### Calculated transverse speed of sound and formation energy of crystals that contain tellurium

Listed here are the transverse speed of sound and formation energy of 19 crystals that contain tellurium, as obtained from PBEsol calculations run in the unnamed code.

<table>
<tr><th>crystal</th><th>structure</th><th>transverse speed of sound (km/s)</th><th>formation energy (eV/atom)</th></tr>
<tr><td>Li2HgPbTe4</td><td>I-42m</td><td>1.07</td><td>−0.371</td></tr>
<tr><td>Hg5Te4Se</td><td>R3m</td><td>1.32</td><td>−0.149</td></tr>
<tr><td>Cd5HgTe4Se2</td><td>P3m1</td><td>1.48</td><td>−0.386</td></tr>
<tr><td>CdAg2GeTe4</td><td>I-42m</td><td>1.53</td><td>−0.108</td></tr>
<tr><td>AgInTe2</td><td>I-42d</td><td>1.55</td><td>−0.221</td></tr>
<tr><td>Cd4Te2SeS</td><td>P3m1</td><td>1.59</td><td>−0.461</td></tr>
<tr><td>Cu2HgSnTeSeS2</td><td>Cm</td><td>1.84</td><td>−0.239</td></tr>
<tr><td>In4TeS3</td><td>Pm</td><td>1.86</td><td>−0.445</td></tr>
<tr><td>PdTe2</td><td>Pa-3</td><td>1.86</td><td>−0.333</td></tr>
<tr><td>Zn2CdTe2S</td><td>Cm</td><td>1.99</td><td>−0.478</td></tr>
<tr><td>Sn5PbTe6</td><td>C2/m</td><td>2.08</td><td>−0.303</td></tr>
<tr><td>La2SbTe3</td><td>P4/nmm</td><td>2.15</td><td>−1.357</td></tr>
<tr><td>AlGaCu2Te4</td><td>I-4</td><td>2.15</td><td>−0.262</td></tr>
<tr><td>Mg2SnTe3</td><td>Immm</td><td>2.22</td><td>−0.629</td></tr>
<tr><td>Sr4Te3S</td><td>Pm-3m</td><td>2.26</td><td>−1.792</td></tr>
<tr><td>MgTeH2O5</td><td>C2/c</td><td>2.57</td><td>−1.381</td></tr>
<tr><td>Sc5GeTe4</td><td>I4/m</td><td>2.57</td><td>−1.161</td></tr>
<tr><td>Sc2TeSe</td><td>R-3m</td><td>2.58</td><td>−1.445</td></tr>
<tr><td>ZrTe</td><td>NiAs type</td><td>2.90</td><td>−0.942</td></tr>
</table>

No crystal in the table exceeds the formation energy of CdAg2GeTe4, which is −0.108 eV/atom, and none falls below that of Sr4Te3S, which is −1.792 eV/atom. As a rule, the formation energy is lower where the transverse speed of sound is higher, though the rule is not strict. One exception is AlGaCu2Te4. Its transverse speed of sound is higher than that of Cd4Te2SeS (2.15 km/s against 1.59 km/s), and still its formation energy, at −0.262 eV/atom, is higher than that of Cd4Te2SeS, at −0.461 eV/atom. Averaged over the 4 crystals that contain mercury, the formation energy is −0.286 eV/atom. The remaining crystals give a mean of −0.755 eV/atom. Mg2SnTe3 and Sr4Te3S have nearly the same transverse speed of sound (2.22 km/s and 2.26 km/s) but clearly different formation energy (−0.629 eV/atom and −1.792 eV/atom).